### Table of band gap, effective hole mass and mean nearest-neighbour distance for crystals that contain oxygen

This table holds calculated band gap, effective hole mass and mean nearest-neighbour distance for 18 crystals that contain oxygen. The method was WC, run in SIESTA.

```
crystal	band gap (eV)	hole mass (mₑ)	mean nearest-neighbour distance (Å)
HfTiPb2O6 (Amm2)	2.58	0.482	2.0408
LuScO3 (P3m1)	3.56	0.819	2.1465
LaLuO3 (I4/mcm)	2.26	0.824	2.2173
Ca2TiPbO6 (Fm-3m)	1.85	1.181	2.1234
KLaTi2O6 (Fm-3m)	1.72	1.184	2.1043
Ba3Ti2SnO9 (Cmmm)	2.29	1.194	2.1460
Ag3AsO3 (R3c)	1.91	1.311	1.9956
GaInBi2O6 (P-6m2)	1.30	1.345	2.1066
La2ScAlO6 (C2/m)	3.90	1.440	2.0252
Ba2LaPO6 (Fm-3m)	4.28	1.617	2.0465
LiNb2HO6 (R3)	2.82	1.671	1.7463
TiSiO4 (Cmmm)	1.01	1.729	1.8314
Ti3GeO8 (Immm)	1.25	1.997	1.9318
ScGa2BiO6 (R3)	2.83	2.007	2.0137
MgTiO3 (C2/m)	2.78	2.073	1.9010
Ta2O5 (Cm)	3.02	2.194	1.9353
Li7AgO4 (P2/m)	2.05	2.268	1.8322
LuScV2O8 (I-4m2)	2.69	5.001	1.7890
```

For LuScV2O8, the effective hole mass is 5.001 mₑ. No other crystal here reaches that. At the other end stands HfTiPb2O6, with 0.482 mₑ. Crystals with a larger mean nearest-neighbour distance mostly have a smaller effective hole mass.

Ba3Ti2SnO9 and HfTiPb2O6 break the tendency. With 2.1460 Å, the mean nearest-neighbour distance of Ba3Ti2SnO9 is larger than the 2.0408 Å of HfTiPb2O6. Its effective hole mass, 1.194 mₑ, is larger than the 0.482 mₑ of HfTiPb2O6. The tendency fails for Ta2O5 and LiNb2HO6 too. With 1.9353 Å against 1.7463 Å, Ta2O5 has the larger mean nearest-neighbour distance. Its effective hole mass, 2.194 mₑ, is larger than the 1.671 mₑ found for LiNb2HO6.